Each row below is one of 14 crystals of space group P4mm, with its lattice parameter a, maximum zone-centre phonon frequency without LO shift and minimum optical phonon frequency as calculated by SevenNet using SevenNet-0+D3(BJ).

```
crystal     a (Å)  max. phonon at Γ, no LO shift (cm⁻¹)  min. optical phonon at Γ (cm⁻¹)
KNbSb2O6   3.8252                                   836                           -149.2
LiNbSb2O6  3.9327                                   728                           -147.6
BaTiO3     3.9863                                   548                            -93.0
PrBiS2Cl2  4.2669                                   310                            -89.8
BaCaTi2O6  3.9292                                   806                            -86.8
MgSn5O6    3.8425                                   590                             10.5
BaZrI2O2   3.8866                                   464                             43.6
LaBiI2O2   4.0691                                   422                             50.8
ZrPbI2O2   3.8251                                   433                             51.5
SrZrI2O2   3.8452                                   470                             55.1
CaZrI2O2   3.7940                                   480                             60.1
SrTaNO2    4.0158                                   638                             88.3
BaTaNO2    4.0911                                   623                            116.3
MgPbO2     3.9689                                   542                            155.3
```

Knowing the maximum zone-centre phonon frequency without LO shift of a crystal here tells you little about its lattice parameter a. A quick reminder about the table: imaginary phonon frequencies are listed as negative numbers, and any of them means the structure is not stable in this form.